This table gives calculated volume per atom, density and formation energy for 9 crystals of three elements. The calculations used r2SCAN and were run in the unnamed plane-wave code. Mean atomic masses were taken from the formulas rather than calculated.

| crystal | structure | mean atomic mass (u) | volume per atom (Å³) | density (g/cm³) | formation energy (eV/atom) |
|---|---|---|---|---|---|
| SrGeO3 | P6_3mc | 41.6 | 13.130 | 5.27 | −2.3535 |
| WMoO6 | Amm2 | 47.0 | 14.099 | 5.53 | −2.1847 |
| CaRuO3 | cubic perovskite | 37.8 | 11.779 | 5.33 | −1.9286 |
| ScAgS2 | P-42_1m | 54.2 | 19.356 | 4.65 | −1.4105 |
| Al2NiPt | Heusler | 76.9 | 13.161 | 9.71 | −0.8575 |
| Ca2MgN2 | Cc | 26.5 | 16.114 | 2.73 | −0.8562 |
| PtRhMo2 | P4mm | 122.5 | 15.028 | 13.53 | −0.1655 |
| InAu2Sb | P2_1/m | 157.6 | 22.473 | 11.65 | −0.1209 |
| Si3Ge4Sn | I2_12_12_1 | 61.7 | 22.939 | 4.47 | 0.0468 |

By volume per atom, Si3Ge4Sn comes out on top with 22.939 Å³ and CaRuO3 at the bottom with 11.779 Å³. The volume per atom mostly goes up with the formation energy. PtRhMo2 and ScAgS2 are an exception. PtRhMo2 has a higher formation energy than ScAgS2 (−0.1655 eV/atom and −1.4105 eV/atom), but a smaller volume per atom (15.028 Å³ and 19.356 Å³). The mean volume per atom is 13.003 Å³ among the 3 crystals that contain oxygen and 18.178 Å³ among the others.